I calculated the maximum shift of a host atom and outward shift of the neighbours of 7 point defects in crystals that contain cadmium with SevenNet-0, using SevenNet, and the values are collected in the table below.

| crystal | crystal structure | defect | max. shift of a host atom (Å) | mean outward shift of neighbours (Å) |
|---|---|---|---|---|
| Zn3Cd3Te4Se2 | P3m1 | Se vacancy (next to 3 Cd and 1 Zn), cell of 35 atoms | 0.694 | -0.33 |
| MgZnCdO3 | P3m1 | O vacancy (next to 3 Mg and 1 Zn), cell of 35 atoms | 0.310 | -0.02 |
| Mg2CdO3 | I4/mmm | O vacancy (next to 4 Cd and 2 Mg), cell of 29 atoms | 0.273 | -0.12 |
| Mg2Zn2CdO5 | R3m | O vacancy (site 2 of 5), cell of 29 atoms | 0.256 | -0.01 |
| Cd2SeS | R-3m | S vacancy, cell of 27 atoms | 0.194 | 0.18 |
| Li2CdPd | Heusler | Pd vacancy, cell of 31 atoms | 0.115 | -0.01 |
| MgZnCd2S4 | P3m1 | Zn vacancy, cell of 31 atoms | 0.104 | 0.06 |

Where the outward shift of the neighbours is larger, the maximum shift of a host atom is mostly smaller. Compare the O vacancy in MgZnCdO3 with the O vacancy in Mg2CdO3. The outward shift of the neighbours of the O vacancy in MgZnCdO3 is -0.02 Å, that of the O vacancy in Mg2CdO3 -0.12 Å, but the maximum shift of a host atom of the O vacancy in MgZnCdO3, 0.310 Å, is larger than that of the O vacancy in Mg2CdO3, 0.273 Å. The spread in outward shift of the neighbours is set by the S vacancy in Cd2SeS, at 0.18 Å, and the Se vacancy in Zn3Cd3Te4Se2, at -0.33 Å.